Using PBE in the unnamed code, we computed the Young's modulus, formation energy and bulk modulus of 12 crystals of three elements. The table summarizes what came out.

```
crystal           Young's modulus (GPa)  formation energy (eV/atom)  bulk modulus (GPa)
KGaF4 (I-4m2)                     19.64                     -2.6650               18.05
Hf3TiSe8 (Pmm2)                   20.89                     -1.1522               12.97
Ga2HgS4 (P-42m)                   56.38                     -0.5399               42.65
Ti2CdPb (Pmmm)                   111.14                      0.0540               88.56
Zr3HfO8 (C222)                   115.84                     -3.4262              174.09
ScIn2N3 (Cmc2_1)                 129.98                     -0.4612              127.63
NiPtSi (P3m1)                    156.11                     -0.5330              166.56
TaSeO (Cmmm)                     192.06                     -1.4593              152.16
Ti2MnRu (P4/mmm)                 224.77                     -0.5238              190.33
Zr2Sn3O10 (Cmmm)                 225.17                     -2.3016              180.59
TiRuO4 (P-42_1m)                 253.31                     -1.9659              232.97
Zr4CN3 (Pm-3m)                   387.00                     -1.5606              244.62
```

Sorting by bulk modulus and by Young's modulus gives broadly similar orders, since crystals with a higher bulk modulus tend to have a higher Young's modulus. A counterexample: Zr3HfO8 (bulk modulus 174.09 GPa, Young's modulus 115.84 GPa) and TaSeO (bulk modulus 152.16 GPa, Young's modulus 192.06 GPa). The bulk modulus of Zr3HfO8 is higher, yet its Young's modulus is lower.